# Computed density of states near the Fermi level, Fermi velocity, density and volume per atom across crystals of two elements

The table below lists the density of states near the Fermi level, Fermi velocity, density and volume per atom of 11 crystals of two elements, all calculated with rSCAN in GPAW 26.7.0.

| crystal | structure | DOS within 0.2 eV of the Fermi level (states/eV per atom) | mean Fermi velocity (×10⁵ m/s) | density (g/cm³) | volume per atom (Å³) |
|---|---|---|---|---|---|
| VMo | CsCl type | 0.7 | 6.71 | 8.54 | 14.28 |
| ScBi | rock salt | 0.2 | 6.33 | 7.75 | 27.21 |
| NbAs | WC type | 0.2 | 3.33 | 7.95 | 17.52 |
| PtSn2 | fluorite | 0.3 | 9.38 | 10.53 | 22.74 |
| PbBi | WC type | 0.6 | 11.53 | 11.01 | 31.40 |
| ZrH2 | fluorite | 0.4 | 2.67 | 5.65 | 9.14 |
| HfH2 | fluorite | 0.4 | 2.92 | 11.52 | 8.67 |
| TaGe | P6_3/mmc | 0.8 | 4.39 | 9.66 | 21.80 |
| HfN | rock salt | 0.3 | 11.04 | 13.82 | 11.56 |
| ZrCu | CsCl type | 1.4 | 2.98 | 7.48 | 17.19 |
| TiH2 | fluorite | 0.6 | 1.98 | 3.89 | 7.10 |

On the whole, a larger volume per atom goes along with a higher Fermi velocity in this set. One pair that goes against the trend is TaGe and HfN. The volume per atom is 21.80 Å³ for TaGe and 11.56 Å³ for HfN, while the Fermi velocity is 4.39 ×10⁵ m/s and 11.04 ×10⁵ m/s, so the Fermi velocity of TaGe is lower despite its larger volume per atom. A further case that does not fit is NbAs compared with VMo: even with the larger volume per atom of the two, 17.52 Å³ against 14.28 Å³, NbAs shows a lower Fermi velocity of 3.33 ×10⁵ m/s, while VMo sits at 6.71 ×10⁵ m/s. In the sequence TiH2 1.98 ×10⁵ m/s, ZrH2 2.67 ×10⁵ m/s, HfH2 2.92 ×10⁵ m/s, each step down the group gives a larger value of the Fermi velocity.